Calculations with HSE06 in VASP 6.6.1 gave the maximum gap near the Fermi level and maximum atomic spin moment of 13 point defects in crystals that contain oxygen, which are collected in the table below. Before these calculations, the structures had been relaxed using PBEsol.

| crystal | crystal structure | defect | max. gap near the Fermi level (eV) | max. spin moment of an atom (μB) |
|---|---|---|---|---|
| MgNi4O8 | R-3m | Co-doped, cell of 26 atoms | 0.876 | 1.71 |
| ZnCdSnO4 | Imma | Cd-on-Sn antisite, cell of 28 atoms | 1.228 | 0.41 |
| SrTiO3 | I4/mcm | Re-doped, cell of 40 atoms | 2.120 | 1.64 |
| LaFeBi2O6 | R3 | Fe-on-Bi antisite (site 1 of 2), cell of 30 atoms | 2.198 | 4.21 |
| Si3GeO8 | Cmmm | P-doped, cell of 24 atoms | 2.378 | 0.43 |
| ZrHfO4 | P-4m2 | Hf vacancy, cell of 23 atoms | 2.711 | 0.69 |
| V2Pb3O8 | C2 | Bi-doped, cell of 26 atoms | 2.844 | 0.47 |
| MgSc2O4 | spinel | Mg vacancy, cell of 27 atoms | 3.861 | 0.41 |
| YScTa2O8 | P2 | Sc-on-Ta antisite (site 2 of 2), cell of 24 atoms | 4.263 | 0.66 |
| Si3SnO8 | C2 | Al-doped, cell of 24 atoms | 4.629 | 0.16 |
| Y2TaNbO8 | C2 | Ca-doped, cell of 24 atoms | 4.632 | 0.17 |
| SiGeO4 | C2 | Ga-doped, cell of 36 atoms | 4.900 | 0.28 |
| Mg6ZnO7 | C2/m | Mg vacancy (site 2 of 3), cell of 41 atoms | 4.924 | 0.37 |

The maximum gap near the Fermi level and the maximum atomic spin moment generally moved in opposite directions: a larger maximum gap near the Fermi level mostly went with a smaller maximum atomic spin moment. One exception was the Hf vacancy in ZrHfO4, whose maximum gap near the Fermi level of 2.711 eV was larger than the 1.228 eV of the Cd-on-Sn antisite in ZnCdSnO4, while its maximum atomic spin moment, 0.69 μB, was larger than that of the Cd-on-Sn antisite in ZnCdSnO4, 0.41 μB. The maximum gap near the Fermi level ranged from 0.876 eV for Co-doped MgNi4O8 to 4.924 eV for the Mg vacancy in Mg6ZnO7.